# Films with (10-10) faces compared by mean nearest-neighbour distance and surface energy

The table below lists the mean nearest-neighbour distance and surface energy of 10 films with (10-10) faces, as calculated with SevenNet-l3i5 in SevenNet.

\begin{tabular}{lrrrr}
\hline
crystal & crystal structure & film & mean nearest-neighbour distance (Å) & surface energy (J/m²) \\
\hline
ScAl3O6(10-10) & P-3m1 & 8.2 Å & 1.8507 & 1.08 \\
Sc(10-10) & hcp & 8.6 Å & 3.1820 & 1.24 \\
CsTlI2(10-10) & P-3m1 & 13.5 Å & 3.5452 & 0.07 \\
CoRu(10-10) & P-3m1 & 6.9 Å & 2.4397 & 3.33 \\
Ag2Au7(10-10) & P-31m & 8.6 Å & 2.8583 & 0.97 \\
Li5Bi(10-10) & R32 & 9.1 Å & 2.8119 & 0.35 \\
In3Ni2(10-10) & P-3m1 & 3.8 Å & 2.5954 & 0.89 \\
AuSn(10-10) & NiAs type & 11.3 Å & 2.8612 & 0.33 \\
Cu(10-10) & hcp & 13.1 Å & 2.5247 & 1.45 \\
Si5SnC6(10-10) & P31m & 9.5 Å & 1.8609 & 2.41 \\
\hline
\end{tabular}

There is a tendency for surface energy and mean nearest-neighbour distance to run in opposite directions: a higher surface energy generally comes with a smaller mean nearest-neighbour distance. Compare Sc(10-10) with Li5Bi(10-10). The surface energy of Sc(10-10) is 1.24 J/m², that of Li5Bi(10-10) 0.35 J/m², and yet the mean nearest-neighbour distance of Sc(10-10) (3.1820 Å) is larger than that of Li5Bi(10-10) (2.8119 Å).